Table of maximum zone-centre phonon frequency without LO shift, formation energy, volume per atom and elastic constant C12: crystals of space group P-6m2

The maximum zone-centre phonon frequency without LO shift, formation energy, volume per atom and elastic constant C12 of 8 crystals of space group P-6m2 were computed in SevenNet 0.13.0 at the SevenNet-l3i5 level and are listed here. Some of these crystals exist only on paper, and calculations of this kind do not show which can be made.

```
crystal     max. phonon at Γ, no LO shift (cm⁻¹)  formation energy (eV/atom)  volume per atom (Å³)  C12 (GPa)
Sc2ZnPbO6                                 636.34                      −2.120                13.001        167
Eu2Sc2As2C                                479.35                      −0.662                23.827         62
NbMoN2                                    681.91                      −0.594                10.567        281
AlNi4Si                                   381.60                      −0.527                11.226        216
Ni4Si3Ge3                                 320.82                      −0.302                13.914        143
Ni4SiSn                                   301.46                      −0.276                12.368        219
Mn2CoIrGe2                                264.64                      −0.222                13.534        327
VTl2CS                                    491.39                       0.196                19.092        115
```

At 327 GPa, the elastic constant C12 of Mn2CoIrGe2 is the highest in the set, and at 62 GPa, that of Eu2Sc2As2C is the lowest. As the elastic constant C12 increases, the volume per atom mostly decreases. Compare Mn2CoIrGe2 with AlNi4Si: the elastic constant C12 is 327 GPa against 216 GPa, while the volume per atom is 13.534 Å³ against 11.226 Å³, so Mn2CoIrGe2 has the larger volume per atom despite the higher elastic constant C12.